The table below lists the volume per atom, Young's modulus and maximum zone-centre phonon frequency without LO shift of 13 crystals that contain yttrium, calculated with PET-OMat-S in UPET.

| crystal | structure | volume per atom (Å³) | Young's modulus (GPa) | max. phonon at Γ, no LO shift (cm⁻¹) |
|---|---|---|---|---|
| YAl3O6 | R3 | 9.888 | 243.2 | 720 |
| Y3Sc4GaN8 | Pm | 12.653 | 232.2 | 636 |
| YIrC2 | Amm2 | 13.610 | 194.5 | 1303 |
| YMn2GeC | Cmcm | 14.298 | 179.3 | 704 |
| YZrPt4 | F-43m | 18.297 | 142.2 | 241 |
| YNbSN2 | P-6m2 | 15.154 | 135.4 | 778 |
| YGaIn2N4 | Cm | 15.534 | 129.3 | 604 |
| YNbFe4 | F-43m | 14.482 | 128.9 | 316 |
| LaYAl2Si2 | Imm2 | 21.681 | 122.1 | 443 |
| YScSi | I4/mmm | 22.818 | 113.3 | 265 |
| YInP2 | R-3m | 22.088 | 80.9 | 272 |
| KYAl2Au2 | Cm | 22.970 | 60.1 | 308 |
| YZnCu | Imm2 | 18.953 | 53.7 | 194 |

In general, a higher Young's modulus is accompanied by a higher maximum zone-centre phonon frequency without LO shift. One departure from the trend involves YZrPt4 and LaYAl2Si2: YZrPt4 has the higher Young's modulus of the two (142.2 GPa versus 122.1 GPa) but the lower maximum zone-centre phonon frequency without LO shift (241 cm⁻¹ versus 443 cm⁻¹).